Collected here are 10 films with (100) faces together with their mean nearest-neighbour distance and minimum direct gap, as calculated in Quantum ESPRESSO 7.5 with PBE.

| crystal | crystal structure | film | mean nearest-neighbour distance (Å) | minimum direct gap (eV) |
|---|---|---|---|---|
| SiGeN2O(100) | P2_1 | 9.7 Å | 1.691 | 2.91 |
| MgZnF4(100) | – | 13 Å, F at the surface | 1.998 | 4.45 |
| YTaO4(100) | P2_1 | 10.3 Å | 2.006 | 3.13 |
| Mg2Zn2ClF7(100) | – | 13 Å, Cl at the surface | 2.059 | 1.47 |
| Al2InP3(100) | Cmc2_1 | 17.9 Å | 2.394 | 2.06 |
| Ga2InAsP2(100) | – | 8 Å, As at the surface | 2.416 | 1.35 |
| Ga2In3P5(100) | I-4m2 | 6.1 Å | 2.472 | 0.95 |
| In3SbP2(100) | I-4m2 | 4.4 Å | 2.566 | 1.02 |
| Ge3SnPb2(100) | I-4m2 | 4.5 Å | 2.730 | 0.41 |
| K4I2O(100) | I4/mmm | 10.7 Å | 2.894 | 1.25 |

The mean nearest-neighbour distance ranges from 1.691 Å for SiGeN2O(100) up to 2.894 Å for K4I2O(100). On the whole, the minimum direct gap is smaller where the mean nearest-neighbour distance is larger, although the rule is not strict. K4I2O(100) and Ga2In3P5(100) provide a counterexample. The mean nearest-neighbour distance of K4I2O(100) is larger (2.894 Å against 2.472 Å), but the minimum direct gap of K4I2O(100) is larger (1.25 eV against 0.95 eV).